### Table: effective hole mass and formation energy of crystals that contain sulfur

We look at 17 crystals that contain sulfur. Their effective hole mass and formation energy were calculated with r2SCAN+rVV10. The code was the unnamed code.

```
crystal        structure  hole mass (mₑ)  formation energy (eV/atom)
MoS2            P6_3/mmc           0.743                     -1.0696
W2Mo2Te5Se2S          Cm           1.315                     -0.3916
Ge2SeS            P2_1/c           0.988                     -0.2700
AlInS3               R3c           0.680                     -1.0419
ZnBe3TeSe2S           Cm           0.369                     -0.8106
Sn2SeS            Pmn2_1           0.324                     -0.5256
ZnBe3Te2SeS           Cm           0.327                     -0.6869
Ge2SeS            Pmn2_1           0.355                     -0.2675
Pb2SO             Pmc2_1           0.667                     -0.8236
PbSO4             Pmn2_1           0.675                     -1.6246
W4S3O5                Cm           0.621                     -1.6235
HfPtS4              C2/m           1.028                     -1.1063
W4Te5S3               Cm           1.464                     -0.3902
ScAgS2              P3m1           0.469                     -1.4920
Mo4TeS7               Cm           0.915                     -0.9564
LiAlS2             I-42d           0.742                     -1.5285
H8C16S3       P2_12_12_1           4.306                      0.0343
```

The effective hole mass ranges from 0.324 mₑ for Sn2SeS to 4.306 mₑ for H8C16S3. Formation energy does not tell us much about effective hole mass here. There is no clear pattern.